Calculated change in volume per atom and distance to the site's neighbours of phosphorus-doped crystals that contain selenium

This data set lists the change in volume per atom and distance to the site's neighbours of 9 phosphorus-doped crystals that contain selenium. All values were calculated with PBEsol in VASP.

```
crystal,crystal structure,defect,change in volume (%),mean distance to neighbours (Å)
ZnCd3Te3Se,R3m,"P-doped, cell of 32 atoms",-2.448,2.390
Sb4Te3Se3,P-1,"P-doped, cell of 30 atoms",-2.343,2.648
Zn2TeSe,P3m1,"P-doped, cell of 36 atoms",-2.330,2.297
CdSn2Te2Se,P3m1,"P-doped, cell of 24 atoms",-1.712,2.798
HfSn3Se8,R-3m,"P-doped, cell of 24 atoms",-1.191,2.583
Sn2SeS3,Ima2,"P-doped, cell of 24 atoms",-1.054,2.604
MgSe2,P6_3/mmc,"P-doped, cell of 24 atoms",-0.979,2.259
ZnCd2SeS2,Imm2,"P-doped, cell of 30 atoms",-0.957,2.400
Pb3SeS2,I4/mmm,"P-doped, cell of 30 atoms",-0.696,2.894
```

Sorting by distance to the site's neighbours does not bring the values of change in volume per atom into any recognisable order.